Results for crystals of space group P2/m that contain tin: lattice parameter b and mean nearest-neighbour distance

Calculations with LDA in SIESTA were made for 12 crystals of space group P2/m that contain tin, and the lattice parameter b and mean nearest-neighbour distance obtained from them are listed below.

\begin{tabular}{lrr}
\hline
crystal & b (Å) & mean nearest-neighbour distance (Å) \\
\hline
HfSn3O8 & 3.2095 & 2.0580 \\
VMoSn2Se8 & 3.5188 & 2.5384 \\
HfSnSe2S2 & 3.6790 & 2.5797 \\
TaSnSe4 & 3.6330 & 2.6062 \\
ZrTiSn2Se8 & 3.6915 & 2.6287 \\
CuAu3Sn4 & 4.2641 & 2.7037 \\
Au3PtSn4 & 4.2359 & 2.7597 \\
ZrSnTe2Se2 & 3.8053 & 2.7764 \\
MgCdSn2Se4 & 4.0828 & 2.8263 \\
SnPbPCl & 4.1297 & 2.8577 \\
Sn2Pb2P2BrCl & 4.1398 & 2.8751 \\
SnPbPBr & 4.1553 & 2.8912 \\
\hline
\end{tabular}

The lattice parameter b and the mean nearest-neighbour distance went largely together: a larger lattice parameter b usually came with a larger mean nearest-neighbour distance. One exception was CuAu3Sn4: its lattice parameter b was larger than that of SnPbPCl (4.2641 Å against 4.1297 Å), yet its mean nearest-neighbour distance, 2.7037 Å, was smaller than the 2.8577 Å of SnPbPCl.